Computed formation energy and band gap across crystals of space group Cm that contain phosphorus

We report the formation energy and band gap of 12 crystals of space group Cm that contain phosphorus. The values were obtained from PBE calculations in SIESTA. The mean atomic mass in the table is not a result of the calculations. It follows directly from the chemical formula. As is usual for PBE, the calculated band gaps tend to be smaller than measured ones.

```
crystal,formation energy (eV/atom),band gap (eV),mean atomic mass (u)
Al2GaP3,-0.5564,1.67,36
Al8AsP7,-0.6290,1.48,32
AlGa2P3,-0.4841,1.45,43
Ga8AsP7,-0.4140,1.37,53
Al4SbP3,-0.4847,0.77,40
In8AsP7,-0.2308,0.37,76
In4SbAs2P,-0.2006,0.00,95
Ga4SbAs2P,-0.2878,0.00,73
Al3Ga2InPN5,-0.6737,0.00,36
Nb6AsP5,-0.9745,0.00,66
Y2Sc3InP6,-1.2633,0.00,51
GaIn5As4P2,-0.2440,0.00,84
```

A higher formation energy generally goes with a higher mean atomic mass, although not in every case. Al4SbP3 and Nb6AsP5 run against this tendency. Al4SbP3 has the higher formation energy of the two (-0.4847 eV/atom against -0.9745 eV/atom), yet its mean atomic mass is lower (40 u against 66 u). Al2GaP3 and Y2Sc3InP6 likewise run against the tendency. With -0.5564 eV/atom, Al2GaP3 has a higher formation energy than Y2Sc3InP6, which has -1.2633 eV/atom. Nevertheless, the mean atomic mass of Al2GaP3 is lower: 36 u versus 51 u.